The densities of states near the Fermi level shown below were computed for 6 crystals of three elements using HSE06+D3(BJ) in VASP. Before these calculations, the crystal structures had been relaxed with rev-vdW-DF2. The column for mean atomic mass is derived from the chemical formula rather than from the calculations.

```
crystal   structure  mean atomic mass (u)  DOS within 0.2 eV of the Fermi level (states/eV per atom)
Zr2TiTe6       C2/m                110.66                                                       0.21
TiSn2Te6       C2/m                116.77                                                       0.44
Hf2TiTe6       C2/m                130.05                                                       0.17
HgSbAs         C2/m                132.42                                                       0.29
HgSbAs          R3m                132.42                                                       0.17
HgSbAs         P3m1                132.42                                                       0.24
```

There is no evident connection here between the mean atomic mass and the density of states near the Fermi level.